The table below collects the calculated lattice parameter b and density of 12 crystals of space group I2_12_12_1 that contain selenium, obtained with r2SCAN in the unnamed plane-wave code. The mean atomic mass is given by the chemical formula alone and was not calculated.

| crystal | mean atomic mass (u) | b (Å) | density (g/cm³) |
|---|---|---|---|
| LiGaSeS | 47 | 5.787 | 3.61 |
| AlCuSeS | 50 | 5.445 | 4.20 |
| LiInSeS | 58 | 5.907 | 3.95 |
| AlAgSeS | 61 | 5.959 | 4.47 |
| SnSeS | 77 | 6.119 | 4.13 |
| Zn2CdSe3 | 80 | 6.927 | 5.99 |
| AlAuSeS | 84 | 5.860 | 6.20 |
| GaCuTeSe | 85 | 5.845 | 5.75 |
| AlAgTeSe | 85 | 6.311 | 5.14 |
| ZnCd2Se3 | 88 | 7.251 | 6.13 |
| Zn2HgSe3 | 95 | 6.965 | 7.03 |
| GaAuTeSe | 118 | 6.173 | 7.18 |

As a rule, the mean atomic mass tends to be higher where the lattice parameter b is larger. Against this tendency, SnSeS has a larger lattice parameter b than GaCuTeSe (6.119 Å against 5.845 Å) but a lower mean atomic mass (77 u against 85 u). SnSeS and GaAuTeSe have nearly the same lattice parameter b (6.119 Å and 6.173 Å) but clearly different mean atomic masses (77 u and 118 u). On average, the lattice parameter b is 7.048 Å for the 3 crystals that contain zinc, against 5.934 Å for the rest. Going down the group in the series AlCuSeS 5.445 Å, AlAgSeS 5.959 Å, AlAuSeS 5.860 Å, the lattice parameter b rises at some steps and falls at others.